Calculated surface energy, density of states near the Fermi level and mean nearest-neighbour distance for films with (10-10) faces

Below are 11 films with (10-10) faces. Their surface energy, density of states near the Fermi level and mean nearest-neighbour distance come from PBE calculations carried out in VASP.

```
crystal         crystal structure    film  surface energy (J/m²)  DOS within 0.2 eV of the Fermi level (states/eV per atom)  mean nearest-neighbour distance (Å)
Co2Rh(10-10)            CdI2 type   9.0 Å                  2.220                                                       1.31                               2.4446
FeNi(10-10)                  R-3m   3.6 Å                  2.210                                                       1.21                               2.4075
Hf(10-10)                     hcp  16.6 Å                  1.866                                                       1.09                               3.1038
RuMoP(10-10)                P-62m  21.0 Å                  2.492                                                       0.93                               2.3538
Zr2AlN(10-10)            P6_3/mmc   5.6 Å                  1.933                                                       0.76                               2.3480
CoNiAs2(10-10)              P-3m1   9.4 Å                  0.876                                                       0.65                               2.3493
CuAuSn2(10-10)              P-3m1   7.5 Å                  0.646                                                       0.57                               2.6775
NbN(10-10)              NiAs type  10.3 Å                  2.212                                                       0.50                               2.1696
InP(10-10)              NiAs type  13.4 Å                  0.566                                                       0.47                               2.7592
TiAlC2(10-10)                R-3m   3.6 Å                  1.528                                                       0.42                               1.9476
LiAg(10-10)                  R-3m   6.8 Å                  0.611                                                       0.34                               2.6762
```

Comparing any two crystals, the one with the higher surface energy usually has the higher density of states near the Fermi level too. For NbN(10-10) and Hf(10-10), the surface energy is 2.212 J/m² and 1.866 J/m², and the density of states near the Fermi level is 0.50 states/eV per atom and 1.09 states/eV per atom. Here the crystal with the higher surface energy has the lower density of states near the Fermi level, against the tendency. Co2Rh(10-10) has the highest density of states near the Fermi level in the table, 1.31 states/eV per atom, and LiAg(10-10) the lowest, 0.34 states/eV per atom. The surface energy is 2.210 J/m² for FeNi(10-10) and 2.212 J/m² for NbN(10-10), nearly the same. The density of states near the Fermi level, however, is 1.21 states/eV per atom for FeNi(10-10) and 0.50 states/eV per atom for NbN(10-10).